### Crystals of space group Cmc2_1, with band gap and formation energy

For each of 6 crystals of space group Cmc2_1, band gap and formation energy are given. These were obtained with vdW-DF-cx, run in SIESTA.

```
crystal  band gap (eV)  formation energy (eV/atom)
GeSnSe2           0.25                     -0.4043
GeSnS2            0.63                     -0.5936
MoP2              0.00                     -0.5994
GeSnO2            1.33                     -1.2932
Na2NiO2           0.68                     -1.3042
MgGeO2            1.69                     -1.9585
```

GeSnSe2 has the highest formation energy in the table, at -0.4043 eV/atom. MgGeO2 has the lowest, at -1.9585 eV/atom. A tendency is seen: as the formation energy rises, the band gap mostly falls. Against this trend, the band gap of GeSnSe2 (0.25 eV) is larger than that of MoP2 (0.00 eV), even though the formation energy of GeSnSe2 (-0.4043 eV/atom) is higher than that of MoP2 (-0.5994 eV/atom). A mean formation energy of -1.5186 eV/atom is found for the 3 crystals that contain oxygen, against -0.5324 eV/atom for the rest. A steady rise in formation energy is seen as one element moves down its group: GeSnO2 -1.2932 eV/atom, GeSnS2 -0.5936 eV/atom, GeSnSe2 -0.4043 eV/atom.